Volumes per atom of crystals of space group I-4 that contain tellurium

Below you'll find 11 crystals of space group I-4 that contain tellurium with their volumes per atom. These are calculated values. The method was PBEsol, run in ABINIT 10.8.3. The mean atomic mass column comes straight from the formula, not from any calculation.

```
crystal	mean atomic mass (u)	volume per atom (Å³)
ZnCu2GeTe4	96.94	26.63
Zn5Te4Se	91.63	26.79
AlInCu2Te4	97.41	28.36
ZnAl2Te4	89.96	29.93
VAlTe4	98.05	30.95
Ga2HgTe4	121.49	31.37
In2CuAgTe4	113.93	31.42
AlGaCdTe4	102.79	31.61
GaInTe5	117.51	31.69
AlInCdTe4	109.23	32.85
Cd5Te4Se	115.14	32.94
```

Crystals with a higher mean atomic mass mostly have a larger volume per atom as well. It is a tendency, not a strict rule. Against this, Ga2HgTe4 has a higher mean atomic mass than AlInCdTe4 (121.49 u against 109.23 u). Its volume per atom, 31.37 Å³, is smaller than that of AlInCdTe4, 32.85 Å³. The volume per atom ranges from 26.63 Å³ for ZnCu2GeTe4 to 32.94 Å³ for Cd5Te4Se. The 3 crystals that contain zinc have a mean volume per atom of 27.78 Å³. The others average 31.40 Å³.